The table that follows reports the effective hole mass and minimum direct gap of 6 crystals that contain boron, each calculated with WC in GPAW. The calculations start from structures that had already been relaxed with PBE.

```
crystal            hole mass (mₑ)  minimum direct gap (eV)
BN (wurtzite)                 0.7                    8.237
YGa2B3N6 (P3m1)               0.6                    1.123
AlGaBP3 (C222_1)              0.3                    1.336
AlB4SbAs4 (Cm)                0.2                    0.788
AlGaBAs3 (C222_1)             0.2                    1.075
AlGaBSb3 (C222_1)             0.1                    0.459
```

There is a broad tendency for the minimum direct gap to be larger in crystals whose effective hole mass is larger. Compare YGa2B3N6 with AlGaBP3. The effective hole mass is larger for YGa2B3N6 (0.6 mₑ against 0.3 mₑ), but the minimum direct gap of YGa2B3N6 is smaller (1.123 eV against 1.336 eV).